Films with (11-20) faces: electron affinity and ionisation energy

The table below gives the electron affinity and ionisation energy of 11 films with (11-20) faces, which I calculated with r2SCAN in VASP 6.6.1. All structures used here had first been relaxed with PBEsol.

| crystal | crystal structure | film | electron affinity (eV) | ionisation energy (eV) |
|---|---|---|---|---|
| Y2ScBiN4(11-20) | – | 8 Å, Bi at the surface | 1.54 | 3.146 |
| CaMg2Bi2(11-20) | P-3m1 | 9.5 Å | 3.22 | 4.262 |
| Sn2SeS(11-20) | R-3m | 8.3 Å | 3.72 | 4.668 |
| SnGeSiC(11-20) | P3m1 | 7.4 Å | 4.26 | 4.730 |
| GaInSb2(11-20) | P3m1 | 8.9 Å | 3.82 | 4.955 |
| SiSn(11-20) | P3m1 | 4.2 Å, H-capped | 2.91 | 5.129 |
| In2SbP(11-20) | P3m1 | 8.7 Å | 3.75 | 5.154 |
| ZnSnN2(11-20) | P3m1 | 3.4 Å | 4.54 | 5.598 |
| CdZnS2(11-20) | – | 8 Å, S at the surface | 3.71 | 6.383 |
| CdS(11-20) | wurtzite | 8.3 Å | 4.04 | 6.383 |
| BN(11-20) | wurtzite | 10.2 Å | 2.34 | 6.944 |

For these crystals, electron affinity and ionisation energy appear unrelated. I find the largest value of electron affinity for ZnSnN2(11-20), 4.54 eV, and the smallest for Y2ScBiN4(11-20), 1.54 eV.